Computed density, Debye temperature, Poisson's ratio and mean nearest-neighbour distance for selected crystals of space group Pmma

Using the unnamed code with r2SCAN, the density, Debye temperature, Poisson's ratio and mean nearest-neighbour distance were calculated for each of 7 crystals of space group Pmma, and the table records the results.

| crystal | density (g/cm³) | elastic Debye temperature (K) | Poisson's ratio | mean nearest-neighbour distance (Å) |
|---|---|---|---|---|
| IrW | 21.0 | 413.90 | 0.267 | 2.72 |
| VWB4 | 9.3 | 739.54 | 0.250 | 1.93 |
| TaVB4 | 9.0 | 812.33 | 0.199 | 1.94 |
| ZrTaV4 | 8.4 | 212.84 | 0.440 | 2.64 |
| ZnCdPbO4 | 7.9 | 332.65 | 0.356 | 2.06 |
| ZnCdSnO4 | 6.7 | 405.60 | 0.342 | 2.03 |
| VCrB4 | 5.2 | 1090.15 | 0.161 | 1.90 |

The highest Debye temperature in the table belonged to VCrB4, at 1090.15 K, while ZrTaV4 had the lowest Debye temperature, at 212.84 K. When we ranked the crystals by Poisson's ratio, the sequence was precisely the opposite of their ranking by Debye temperature. We split the table into the 3 crystals that contain boron and the others. The mean Debye temperature was 880.67 K for the first group and 341.25 K for the second.